Here we look at 10 crystals of space group P2/m that contain platinum. For each one the table gives degree of spin polarisation near the Fermi level, density of states near the Fermi level and net spin moment per atom, calculated with r2SCAN using VASP. The atomic positions and cell shapes had already been relaxed with PBEsol. The present calculations start from those structures. Not every crystal in this list is known to be makeable. Calculations like these do not settle that question, and some of the crystals exist only on paper.

```
crystal     degree of spin polarisation (%)  DOS within 0.2 eV of the Fermi level (states/eV per atom)  net moment per atom (μB)
FeNiPtIr                                 40                                                        0.7                      1.21
FeCoNiPt                                 46                                                        0.6                      1.47
FeNiPt2                                  51                                                        0.7                      1.15
Fe5Ni3Pt2                                51                                                        0.6                      1.73
CoPd2Pt                                  52                                                        1.0                      0.75
Co2PtRh                                  56                                                        0.8                      1.24
Co4PdPt2Ir                               62                                                        0.8                      1.15
Co4PdPt2Rh                               64                                                        0.8                      1.19
CoNi2Pt                                  64                                                        0.9                      0.95
CoPt                                     65                                                        0.8                      1.15
```

The net spin moment per atom and the density of states near the Fermi level tend to move in opposite directions. A crystal with a larger net spin moment per atom usually has a lower density of states near the Fermi level. Co2PtRh and FeNiPt2 go against this tendency. Co2PtRh has the larger net spin moment per atom of the two (1.24 μB and 1.15 μB), but its density of states near the Fermi level of 0.8 states/eV per atom is higher than that of FeNiPt2, which is 0.7 states/eV per atom. It helps to look at a subset. Among the crystals, 4 contain iron. Their mean net spin moment per atom is 1.39 μB, against 1.07 μB for the remaining ones.